## Crystals that contain tin: mean nearest-neighbour distance and effective electron mass

For 10 crystals that contain tin, the mean nearest-neighbour distance and effective electron mass were calculated with HSE06+D3. The calculations were run in VASP, and the results are collected in the table. The mean atomic mass is not a calculated result but follows from the formula.

```
crystal   structure  mean atomic mass (u)  mean nearest-neighbour distance (Å)  electron mass (mₑ)
SnH9C3I      P2_1/m                 20.77                               1.2834                0.89
SnH9C3Cl     P2_1/m                 14.23                               1.2574                0.56
SnH9C3Br     P2_1/m                 17.41                               1.2685                0.55
SnS2           R-3m                 60.94                               2.5568                0.54
Ga2SnI6          R3                113.28                               2.6344                0.51
SnS2         P6_3mc                 60.94                               2.5571                0.41
SnSeS          P3m1                 76.58                               2.6135                0.36
SnS2         P2_1/c                 60.94                               2.3988                0.35
SnSe2        P6_3mc                 92.22                               2.6991                0.32
SnO            Cmce                 67.35                               2.1318                0.31
```

Crystals with a larger effective electron mass tend to have a lower mean atomic mass. This does not hold for every pair. Ga2SnI6 has a larger effective electron mass than SnS2 (P2_1/c) (0.51 mₑ against 0.35 mₑ), but a higher mean atomic mass (113.28 u against 60.94 u).

Of all crystals in the table, SnO has the smallest effective electron mass (0.31 mₑ) and SnH9C3I the largest (0.89 mₑ). The mean effective electron mass is 0.67 mₑ for the 3 crystals that contain carbon and 0.40 mₑ for all others.